Computed mean nearest-neighbour distance and surface energy across films with (11-20) faces

This table gives the mean nearest-neighbour distance and surface energy of 11 films with (11-20) faces as calculated with SevenNet-l3i5 in SevenNet.

| crystal | crystal structure | film | mean nearest-neighbour distance (Å) | surface energy (J/m²) |
|---|---|---|---|---|
| MgZnO2(11-20) | R3m | 4.9 Å | 1.92 | 1.11 |
| SnGeSiC(11-20) | R3m | 5.6 Å | 2.05 | 0.93 |
| HfMoCN(11-20) | P3m1 | 5.9 Å | 2.06 | 1.96 |
| CoCu(11-20) | WC type | 4.9 Å | 2.36 | 1.89 |
| Mg2Zn2SeS3(11-20) | P3m1 | 9.9 Å | 2.37 | 0.47 |
| TiS(11-20) | WC type | 8.2 Å | 2.45 | 1.37 |
| Mg2PCl(11-20) | P3m1 | 9.9 Å | 2.47 | 0.54 |
| PbClF(11-20) | P6_3/mmc | 8.5 Å | 2.52 | 0.17 |
| Ru(11-20) | hcp | 5.4 Å | 2.59 | 3.56 |
| PtRu(11-20) | WC type | 6.9 Å | 2.60 | 1.76 |
| GaSb(11-20) | wurtzite | 12.9 Å | 2.65 | 0.38 |

No crystal here exceeds GaSb(11-20) in mean nearest-neighbour distance, which reaches 2.65 Å, and none falls below MgZnO2(11-20), which comes to 1.92 Å. For this set of crystals, knowing the surface energy says little about the mean nearest-neighbour distance.